The table lists the band gap and lattice parameter a of 8 crystals of space group I4/m, calculated with optB88-vdW in SIESTA.

| crystal | band gap (eV) | a (Å) |
|---|---|---|
| Sr2HfSnO6 | 3.7 | 5.764 |
| Sr2ZrSnO6 | 3.5 | 5.784 |
| Sr2TiSnO6 | 2.6 | 5.647 |
| Ba2ZrPbO6 | 1.5 | 6.040 |
| Sc4GaN5 | 0.7 | 7.078 |
| La6GaIn8Ge | 0.0 | 8.697 |
| Sr2NbSnO6 | 0.0 | 5.795 |
| ZrW4N5 | 0.0 | 7.010 |

The series Sr2TiSnO6 2.6 eV, Sr2ZrSnO6 3.5 eV, Sr2HfSnO6 3.7 eV replaces one element by the next in its group, and each step raises the band gap. Lattice parameter a and band gap tend to move in opposite directions, a larger lattice parameter a mostly paired with a smaller band gap.

Compare Sc4GaN5 with Sr2NbSnO6: lattice parameter a 7.078 Å against 5.795 Å, band gap 0.7 eV against 0.0 eV. The lattice parameter a of Sc4GaN5 is larger, and still its band gap is larger. The 5 crystals that contain oxygen have a mean band gap of 2.3 eV, the others one of 0.2 eV.